# How crystals of space group P-4m2 compare in lattice thermal conductivity at 300 K and volume per atom

None of the numbers below were measured. The lattice thermal conductivity at 300 K and volume per atom of these 9 crystals of space group P-4m2 were calculated with PET-MAD-S 1.6+D3(BJ) in UPET.

```json
[
  {"crystal": "AlInAs2", "lattice thermal conductivity at 300 K (W/(m K))": 24.9, "volume per atom (Å³)": 25.1},
  {"crystal": "Be2SeS", "lattice thermal conductivity at 300 K (W/(m K))": 89.3, "volume per atom (Å³)": 15.5},
  {"crystal": "GeSnC2", "lattice thermal conductivity at 300 K (W/(m K))": 110.0, "volume per atom (Å³)": 13.8},
  {"crystal": "GePbC2", "lattice thermal conductivity at 300 K (W/(m K))": 78.6, "volume per atom (Å³)": 14.9},
  {"crystal": "GeSiC2", "lattice thermal conductivity at 300 K (W/(m K))": 220.9, "volume per atom (Å³)": 11.0},
  {"crystal": "Al2SbP", "lattice thermal conductivity at 300 K (W/(m K))": 40.5, "volume per atom (Å³)": 24.3},
  {"crystal": "In2SbAs", "lattice thermal conductivity at 300 K (W/(m K))": 12.7, "volume per atom (Å³)": 31.1},
  {"crystal": "CdZnS2", "lattice thermal conductivity at 300 K (W/(m K))": 13.4, "volume per atom (Å³)": 21.9},
  {"crystal": "Li2Zn2AsP", "lattice thermal conductivity at 300 K (W/(m K))": 7.2, "volume per atom (Å³)": 15.9}
]
```

Here lattice thermal conductivity at 300 K and volume per atom pull in opposite directions. Where the lattice thermal conductivity at 300 K is higher, the volume per atom is usually smaller. The trend does not hold for AlInAs2 and Li2Zn2AsP. With 24.9 W/(m K) against 7.2 W/(m K), AlInAs2 is the one whose lattice thermal conductivity at 300 K is higher, but its volume per atom is larger (25.1 Å³ against 15.9 Å³).